This table gives the minimum optical phonon frequency and lattice parameter a of 14 crystals of space group I4/m. The figures were calculated, using PBEsol within Quantum ESPRESSO.

```
crystal    min. optical phonon at Γ (cm⁻¹)   a (Å)
YSc4N5                                 198  7.1890
Mg4Sc                                  153  6.9252
Sc4AlN5                                115  6.9381
B2Te5                                   87  7.6419
Ga2Te5                                  59  7.8577
Ba2CaWO6                                37  5.8954
Ba2CaTeO6                               21  5.9249
Tl2Te5                                  12  7.9471
Sr2ZrTiO6                              −35  5.6114
Sr2TiSnO6                              −39  5.5747
Sr2TiPbO6                              −78  5.6504
Sr2TaInO6                              −79  5.6806
Sr2YTaO6                               −97  5.7631
Ca2TaGaO6                             −132  5.4159
```

The lattice parameter a and the minimum optical phonon frequency tend to rise together: a larger lattice parameter a mostly goes with a higher minimum optical phonon frequency. Compare Tl2Te5 with Mg4Sc. The lattice parameter a is 7.9471 Å for Tl2Te5 and 6.9252 Å for Mg4Sc, so Tl2Te5 has the larger lattice parameter a, but its minimum optical phonon frequency is lower: 12 cm⁻¹ against 153 cm⁻¹. The 3 crystals that contain scandium have a mean minimum optical phonon frequency of 155 cm⁻¹, the others a mean of −22 cm⁻¹. For the minimum optical phonon frequency, the extremes are YSc4N5 (198 cm⁻¹) and Ca2TaGaO6 (−132 cm⁻¹), the former being the highest and the latter the lowest. Imaginary frequencies are written as negative numbers in this table. Such a frequency indicates that the structure, as set up here, is not stable.